### Values of transverse speed of sound, Young's modulus, longitudinal speed of sound and lattice parameter a in crystals with the rock-salt structure

Here we report calculated transverse speed of sound, Young's modulus, longitudinal speed of sound and lattice parameter a for 17 crystals with the rock-salt structure. All values come from PET-OMat-S calculations run in UPET.

| crystal | transverse speed of sound (km/s) | Young's modulus (GPa) | longitudinal speed of sound (km/s) | a (Å) |
|---|---|---|---|---|
| YSb | 2.31 | 79.81 | 4.15 | 6.21 |
| FeSe | 1.18 | 26.29 | 4.34 | 5.17 |
| NbC | 4.43 | 382.32 | 7.96 | 4.50 |
| ZnO | 2.93 | 152.08 | 5.98 | 4.34 |
| SiSn | 1.81 | 47.31 | 3.65 | 5.66 |
| HfB | 2.83 | 221.78 | 4.83 | 4.83 |
| GeTe | 2.17 | 68.22 | 3.47 | 6.00 |
| PbS | 1.90 | 67.14 | 3.39 | 6.00 |
| GeSe | 2.39 | 78.01 | 4.05 | 5.67 |
| AlTe | 2.37 | 72.69 | 4.21 | 5.86 |
| TlI | 0.97 | 14.97 | 1.86 | 7.12 |
| YSe | 1.71 | 47.52 | 4.09 | 5.77 |
| SnSb | 1.93 | 64.57 | 3.48 | 6.18 |
| YO | 3.65 | 204.20 | 6.13 | 4.81 |
| MgS | 4.42 | 124.07 | 7.30 | 5.23 |
| MnS | 3.31 | 120.26 | 5.25 | 4.97 |
| SnP | 2.69 | 101.76 | 4.61 | 5.60 |

The transverse speed of sound and the Young's modulus largely go together in this set: a higher transverse speed of sound usually comes with a higher Young's modulus. Compare MgS and HfB. MgS has the higher transverse speed of sound, 4.42 km/s against 2.83 km/s, yet the Young's modulus of MgS, at 124.07 GPa, is lower than the 221.78 GPa of HfB. NbC and MgS have almost the same transverse speed of sound (4.43 km/s and 4.42 km/s) but a clearly different Young's modulus: 382.32 GPa against 124.07 GPa.